Crystals that contain palladium: product of resistivity and mean free path, Grüneisen parameter and Drude plasma energy

For this exercise I calculated the product of resistivity and mean free path, Grüneisen parameter and Drude plasma energy of 8 crystals that contain palladium with PBEsol, running VASP 6.6.1, and collected the results in the table below.

| crystal | resistivity × mean free path (×10⁻¹⁶ Ω m²) | Grüneisen parameter at 300 K | Drude plasma energy (eV) |
|---|---|---|---|
| LaPd3 (Cu3Au type) | 18.6 | 2.3 | 4.58 |
| ScPd3 (Cu3Au type) | 11.1 | 2.2 | 4.82 |
| PdSb (NiAs type) | 10.2 | 2.1 | 6.77 |
| Li2InPd (F-43m) | 8.9 | 1.5 | 7.23 |
| Li2AlPd (F-43m) | 8.2 | 1.5 | 7.43 |
| Li2GaPd (F-43m) | 8.2 | 1.6 | 7.46 |
| LiPd2Ge (Heusler) | 7.8 | 2.3 | 7.03 |
| BePd (CsCl type) | 7.8 | 1.9 | 7.11 |

Crystals with a larger Grüneisen parameter mostly have a lower Drude plasma energy. Not every pair fits. The Drude plasma energy of Li2GaPd is higher than that of Li2InPd (7.46 eV against 7.23 eV), although the Grüneisen parameter of Li2GaPd is larger (1.6 against 1.5). Moving one element down its group gives Li2AlPd 1.5, Li2GaPd 1.6, Li2InPd 1.5. The Grüneisen parameter follows no steady trend here.